### Minimum direct gap and ionisation energy of films with (110) faces

For each of 8 films with (110) faces, the table shows the minimum direct gap and ionisation energy. These figures were computed with LDA, using SIESTA 5.4.2. The structures come from an earlier relaxation with r2SCAN.

| crystal | crystal structure | film | minimum direct gap (eV) | ionisation energy (eV) |
|---|---|---|---|---|
| CaBrCl(110) | P2/m | 7.1 Å | 4.5 | 7.02 |
| BN(110) | zinc blende | 7.6 Å | 2.9 | 6.88 |
| ScNiSb(110) | half-Heusler | 8.5 Å | 0.2 | 3.84 |
| ZrTiO4(110) | C2/m | 7.4 Å | 3.3 | 7.31 |
| GaN(110) | zinc blende | 6.4 Å | 1.8 | 5.98 |
| NaLiSiH6(110) | F-43m | 5.0 Å | 2.1 | 4.91 |
| TaRhO4(110) | I4_1md | 9.5 Å | 0.4 | 6.67 |
| Mg2SeS(110) | P4/mmm | 13.3 Å | 2.1 | 5.49 |

The ionisation energy ranges from 3.84 eV for ScNiSb(110) to 7.31 eV for ZrTiO4(110). There is a broad trend in the table. A larger minimum direct gap tends to go with a higher ionisation energy, though not in every case. Not every crystal fits. NaLiSiH6(110) has the larger minimum direct gap (2.1 eV, against 0.4 eV for TaRhO4(110)) but the lower ionisation energy (4.91 eV, against 6.67 eV).